# Mean nearest-neighbour distance and lattice parameter c in a set of crystals of space group P4mm

This table presents the mean nearest-neighbour distance and lattice parameter c of 8 crystals of space group P4mm. The values were computed with optB86b-vdW+U using VASP. Unlike the other columns, the mean atomic mass is determined by the formula alone and was not calculated.

```
crystal	mean atomic mass (u)	mean nearest-neighbour distance (Å)	c (Å)
LiGaO2	27.2	1.90	3.6647
GaCuO2	41.3	1.99	3.2502
CuSnO2	53.6	2.02	4.2207
GaInO2	54.1	2.04	4.6318
ZnSnO2	54.0	2.04	4.5721
MgSnO2	43.8	2.05	4.7245
GaHgO2	75.6	2.07	4.1272
CdSnO2	65.8	2.22	4.3544
```

At the upper end of the range of mean nearest-neighbour distances stands CdSnO2 with 2.22 Å, and at the lower end LiGaO2 with 1.90 Å. As a rule, those crystals whose mean nearest-neighbour distance is larger also have a mean atomic mass that is higher. An exception is MgSnO2 compared with GaInO2. Its mean nearest-neighbour distance is larger: 2.05 Å versus 2.04 Å. Its mean atomic mass is lower: 43.8 u versus 54.1 u.